## Computed formation energy and mean nearest-neighbour distance for a set of crystals of space group P3m1 that contain lead

We calculated the formation energy and mean nearest-neighbour distance of 12 crystals of space group P3m1 that contain lead with PBEsol, using Quantum ESPRESSO, and collect the results in the table below. The column for the mean atomic mass contains values derived from the chemical formulae, not from the calculations.

```
crystal	mean atomic mass (u)	formation energy (eV/atom)	mean nearest-neighbour distance (Å)
HgPb5Te3S3	143.0	-0.1961	2.84
HgPbSe2	141.4	-0.2155	2.72
ZnPbTe2	131.9	-0.2342	2.80
Zn3Pb3Te5S	124.0	-0.2564	2.73
Ge11Pb5	114.7	0.2566	2.58
ZnCdPbSe3	103.7	-0.4468	2.59
RuPbAsP	103.5	0.1143	2.42
SiPbAs2	96.3	0.2619	2.52
ZnPbSeS	95.9	-0.4681	2.50
Si5Pb3	95.3	0.3061	2.48
Ge6SnPb	95.2	0.1497	2.54
TiPb2C3	83.0	1.2815	2.02
```

The largest mean nearest-neighbour distance in the table belongs to HgPb5Te3S3 (2.84 Å) and the smallest mean nearest-neighbour distance to TiPb2C3 (2.02 Å). For the majority of entries, a crystal whose mean nearest-neighbour distance is larger than that of another also has a higher mean atomic mass. For Ge6SnPb and RuPbAsP the trend is reversed: Ge6SnPb has the larger mean nearest-neighbour distance of the two (2.54 Å against 2.42 Å), while its mean atomic mass is lower (95.2 u against 103.5 u).